Fermi velocity, formation energy and density of states near the Fermi level of crystals that contain silicon

For 8 crystals that contain silicon, the Fermi velocity, formation energy and density of states near the Fermi level were computed at the PBE level with CP2K 2026.2. The results are collected in the table.

| crystal | structure | mean Fermi velocity (×10⁵ m/s) | formation energy (eV/atom) | DOS within 0.2 eV of the Fermi level (states/eV per atom) |
|---|---|---|---|---|
| LaCo2Si | R-3m | 2.4 | -0.3800 | 0.94 |
| ZrVSi2 | P4/mmm | 2.9 | -0.2357 | 0.78 |
| CoSi2 | CdI2 type | 4.2 | -0.0985 | 0.58 |
| ZrTaSi2 | R-3m | 4.3 | -0.4118 | 0.57 |
| HfNbSi2 | Pmmm | 5.4 | -0.4030 | 0.55 |
| PtIrSi2 | Pmm2 | 4.9 | -0.5454 | 0.39 |
| Hf2SiC | R-3m | 6.1 | -0.8045 | 0.34 |
| SiSn2C | R3m | 3.9 | 0.6331 | 0.20 |

Crystals with a higher formation energy tend to have a lower Fermi velocity. An exception is formed by CoSi2 and LaCo2Si: the formation energy of CoSi2 (-0.0985 eV/atom) is higher than that of LaCo2Si (-0.3800 eV/atom), yet its Fermi velocity (4.2 ×10⁵ m/s) is higher than that of LaCo2Si (2.4 ×10⁵ m/s). Of all entries, the formation energy is highest for SiSn2C (0.6331 eV/atom) and lowest for Hf2SiC (-0.8045 eV/atom).